For 10 crystals that contain cadmium, the formation energy and maximum atomic spin moment were calculated with PBE using GPAW 26.7.0, and the results are given in the table.

```
crystal	structure	formation energy (eV/atom)	max. spin moment of an atom (μB)
MnCdSe2	P3m1	-0.4838	4.237
Mn2Cd4Te3Se3	Pm	-0.4141	4.211
MnZn2Cd3O6	Cm	-1.1677	4.121
MnCdSe2	I-42d	-0.5273	4.046
MnCdS2	I-42d	-0.6300	3.994
Mn2CdS4	spinel	-0.5447	3.665
Mn2CdHg	Heusler	0.2924	3.657
MnCd3	P4/mmm	0.1684	3.584
Mn2CdFe4Sn	R-3m	0.2904	2.480
Ce2CdPt2Pb	Cm	-0.6966	0.581
```

For the crystals considered here, formation energy and maximum atomic spin moment vary largely independently of each other.